### Table of minimum optical phonon frequency and lattice parameter c for crystals of space group Pmc2_1

Unnamed-code calculations with PBEsol gave the minimum optical phonon frequency and lattice parameter c of the 9 crystals of space group Pmc2_1 in the table.

\begin{tabular}{lrr}
\hline
crystal & min. optical phonon at Γ (cm⁻¹) & c (Å) \\
\hline
ZrTiSi2 & 144 & 6.74 \\
CaAlNO & 126 & 5.12 \\
ZnAlNO & 103 & 5.10 \\
GaInAsN & 62 & 5.97 \\
GaAlAs2 & 55 & 6.58 \\
K2SrCdSb2 & 48 & 8.14 \\
ZnBeTe2 & 46 & 6.78 \\
SrLi2CdSb2 & 33 & 7.92 \\
ZnCdTe2 & 30 & 7.28 \\
\hline
\end{tabular}

- Of all entries, ZrTiSi2 reaches the highest minimum optical phonon frequency, 144 cm⁻¹, while ZnCdTe2 has the lowest minimum optical phonon frequency, 30 cm⁻¹.
- On the whole, the minimum optical phonon frequency is lower for crystals whose lattice parameter c is larger.
- The tendency fails for ZrTiSi2 compared with ZnAlNO. Its lattice parameter c is larger (6.74 Å against 5.10 Å), but its minimum optical phonon frequency is higher (144 cm⁻¹ against 103 cm⁻¹).
- Although ZrTiSi2 and ZnBeTe2 almost match in lattice parameter c, at 6.74 Å and 6.78 Å, their minimum optical phonon frequencies differ clearly, at 144 cm⁻¹ and 46 cm⁻¹.